The table lists the static permittivity, shear modulus, refractive index and longitudinal speed of sound of 12 crystals with the zinc-blende structure, as calculated at the PBE level with Quantum ESPRESSO 7.5.

```
crystal  static relative permittivity  shear modulus (GPa)  long-wavelength refractive index  longitudinal speed of sound (km/s)
MgS                              6.70                 19.8                               2.0                                6.36
TlCl                             6.76                  0.5                               1.7                                1.78
BN                               6.97                384.7                               2.1                               15.94
BeS                              7.28                 66.6                               2.3                                8.79
BeSe                             7.80                 53.4                               2.5                                5.91
BeTe                             8.61                 40.8                               2.7                                4.73
BP                               9.26                162.2                               3.0                               11.31
BAs                              9.94                125.1                               3.1                                7.66
GeC                             11.17                145.0                               2.8                                7.92
AlAs                            11.62                 39.8                               3.1                                5.79
BSb                             12.00                 84.8                               3.4                                5.93
ScN                             13.43                 45.4                               2.6                                7.75
```

Among the crystals listed, the longitudinal speed of sound is highest for BN, at 15.94 km/s, and lowest for TlCl, at 1.78 km/s. The shear modulus and the longitudinal speed of sound are found to rise together in most cases. A departure from this tendency is seen for BSb and ScN. Although the shear modulus of BSb (84.8 GPa) is higher than that of ScN (45.4 GPa), its longitudinal speed of sound is lower, at 5.93 km/s against 7.75 km/s. Along the series BeS 8.79 km/s, BeSe 5.91 km/s, BeTe 4.73 km/s, obtained by replacing one element with its heavier group homologues, a steady fall in the longitudinal speed of sound is observed. A mean longitudinal speed of sound of 10.21 km/s is obtained for the 4 crystals that contain boron, compared with 6.13 km/s for the rest.